Calculated gap between filled and empty levels and maximum atomic spin moment of point defects in crystals that contain sulfur

The table lists the gap between filled and empty levels and maximum atomic spin moment of 8 point defects in crystals that contain sulfur. All values were calculated with HSE06 in VASP. The crystal structures had been relaxed with PBE+D3(BJ) before these calculations.

```
crystal      crystal structure                                                                               defect  gap between filled and empty levels (eV)  max. spin moment of an atom (μB)
TiSnSeS3                  P3m1  S vacancy (site 2 of 3), +1.6% biaxial strain in the (0001) plane, cell of 23 atoms                                     0.746                             0.611
Mo2TeSe2S                 P3m1                                                            I-doped, cell of 24 atoms                                     0.000                             0.307
TiPb2S6                  P-3m1                                                                              16.7% N                                     0.000                             0.522
SnS2                 CdI2 type                                                         Sn vacancy, cell of 26 atoms                                     1.492                             0.319
MoSeS                    P-3m1                                                           Cl-doped, cell of 24 atoms                                     0.000                             0.345
Al4Se3S                   P3m1                                                                               25% As                                     0.047                             0.230
In8Te2Se3S3               P3m1                                                                             12.5% Pb                                     0.133                             0.210
Mo2SeS3                   Pmm2                                                           Cl-doped, cell of 24 atoms                                     0.000                             0.312
```

In this table, the gap between filled and empty levels does not follow the maximum atomic spin moment in any clear way. The 3 crystals that contain molybdenum have a mean gap between filled and empty levels of 0.000 eV. The others have a mean of 0.484 eV.